### C-axis thermal expansion coefficient at 300 K, Debye temperature and lattice parameter c of crystals of the WC type

The c-axis thermal expansion coefficient at 300 K, Debye temperature and lattice parameter c given here for 9 crystals of the WC type are results of PBEsol calculations run in VASP.

| crystal | c-axis thermal expansion coefficient at 300 K (×10⁻⁶/K) | elastic Debye temperature (K) | c (Å) |
|---|---|---|---|
| LiPd | 19.6 | 329.88 | 4.1426 |
| AlCu | 8.5 | 429.15 | 4.0335 |
| YTe | 10.7 | 267.10 | 3.9997 |
| WSi | 11.3 | 424.86 | 3.5035 |
| TiSe | 8.4 | 486.97 | 3.3592 |
| TaN | 3.9 | 614.28 | 2.8731 |
| NbN | 3.8 | 784.52 | 2.8556 |
| MoC | 3.5 | 823.51 | 2.8072 |
| VN | 3.6 | 1065.69 | 2.6235 |

Most crystals with a larger c-axis thermal expansion coefficient at 300 K show a lower Debye temperature. The tendency does not hold for LiPd and YTe. Although LiPd has a larger c-axis thermal expansion coefficient at 300 K, 19.6 ×10⁻⁶/K against 10.7 ×10⁻⁶/K, its Debye temperature of 329.88 K is higher than the 267.10 K of YTe. The Debye temperature drops steadily along VN 1065.69 K, NbN 784.52 K, TaN 614.28 K, where one element moves down its group.